### Band gap, density and lattice parameter a of crystals of space group P3m1

With GPAW 26.7.0, the band gap, density and lattice parameter a were computed at the PBE+D3 level for 8 crystals of space group P3m1, which are collected in the following table.

```
crystal,band gap (eV),density (g/cm³),a (Å)
InAgAu3,0.00,13.254,4.5543
Al2InSb3,0.62,4.713,4.4590
In3SbP2,0.00,5.088,4.3259
Ga3SbP2,0.00,4.617,4.0495
Al3SbP2,0.32,3.143,4.0326
Ga6AsP5,1.00,4.205,3.9089
Ga2SeS,1.07,4.406,3.7173
InAlN2,0.93,5.411,3.3153
```

For most crystals in the table, a larger band gap is accompanied by a smaller lattice parameter a. One deviation is found for Al2InSb3 and Ga3SbP2. The band gap is 0.62 eV for Al2InSb3 and 0.00 eV for Ga3SbP2, while the lattice parameter a is 4.4590 Å and 4.0495 Å, so the lattice parameter a of Al2InSb3 is larger despite its larger band gap. A steady rise of the lattice parameter a is found along the series Al3SbP2 4.0326 Å, Ga3SbP2 4.0495 Å, In3SbP2 4.3259 Å, in which a single element is replaced by the next one down its group.